Crystals that contain aluminium: band gaps

For 14 crystals that contain aluminium the calculated band gaps are given below. The calculations used G0W0@PBE and were run in VASP. The crystal structures had been relaxed with PBEsol before these calculations. The mean atomic mass is not a calculated result. It follows directly from the formula.

```
crystal            band gap (eV)  mean atomic mass (u)
AlBO3 (R-3c)               8.542                 17.16
CsAlO2 (Fd-3m)             6.687                 47.97
Al3InN4 (Pmmm)             3.695                 31.47
LaAlO3 (P-6m2)             3.239                 42.78
ScAlGaInS6 (Cm)            2.753                 44.88
AlGaIn2S6 (P1)             2.695                 51.87
AlGaCu2O4 (P2/m)           2.610                 35.97
AlCoO3 (R-3)               2.345                 26.78
GaAlP2 (Cm)                2.236                 39.66
AlInP2 (Pmn2_1)            1.968                 50.94
Al4SbAs2P (I-4)            1.681                 51.31
Ga3AlAs4 (P-4m2)           1.460                 66.98
AlIn3As2P2 (Fmm2)          1.189                 72.90
AlGa3Sb4 (Cm)              0.884                 90.40
```

On the whole, the mean atomic mass falls as the band gap rises: where the band gap is larger, the mean atomic mass is mostly lower. Compare CsAlO2 and AlCoO3: band gap 6.687 eV and 2.345 eV, mean atomic mass 47.97 u and 26.78 u. Here the crystal with the larger band gap has the higher mean atomic mass, against the trend.